**Exercise: comparing band gap and volume per atom across crystals that contain gallium**

Using HSE06 as implemented in VASP, the band gap and volume per atom were calculated for 12 crystals that contain gallium. The results are shown below.

```
crystal,structure,band gap (eV),volume per atom (Å³)
Ga2Ru,Fddd,0.6,13.975
KGaO2,R-3m,4.9,12.167
Ga2SiSe,I-42d,1.8,23.146
GaBiO3,Cm,3.4,13.180
Sc3GaN4,Cmmm,1.6,10.921
ScGaN2,R-3m,2.6,10.358
AlGaAg2O4,P-3m1,2.5,11.558
TaNbGa2O8,P2,4.9,10.596
GaAuTe2,I-42d,0.3,29.941
GaInN2,R-3m,1.8,10.921
AlGaTeS2,Pmm2,3.2,25.948
Ga4Te2SeS3,Cm,2.9,26.976
```

Comparing the volume per atom and the band gap column, we find no clear trend between them. Of the crystals in the table, GaAuTe2 has the largest volume per atom, 29.941 Å³, and ScGaN2 the smallest, 10.358 Å³. Splitting the table helps: the 3 crystals that contain tellurium average 27.622 Å³ in volume per atom, while the others average 12.980 Å³.